The lattice parameter c, volume per atom and lattice parameter b shown here were obtained from LDA calculations in CP2K 2026.2 for 9 crystals of space group Pbcn.

```
crystal  c (Å)  volume per atom (Å³)   b (Å)
Al2O3    4.904                   8.1  4.7655
Ga2O3    5.098                   9.3  4.9944
Sc2O3    5.399                  10.8  5.2589
TiO2     4.844                   9.9  5.4413
In2O3    5.581                  12.2  5.5025
Y2O3     5.773                  13.4  5.6771
SnO2     5.190                  11.5  5.6909
Mo2C     5.159                  12.0  5.9827
La2O3    6.156                  16.6  6.1276
```

Crystals with a larger volume per atom tended to have a larger lattice parameter c as well. Mo2C and Sc2O3 went against this. With 12.0 Å³, Mo2C had a larger volume per atom than Sc2O3, which had 10.8 Å³. Even so, the lattice parameter c of Mo2C, 5.159 Å, was smaller than that of Sc2O3, 5.399 Å.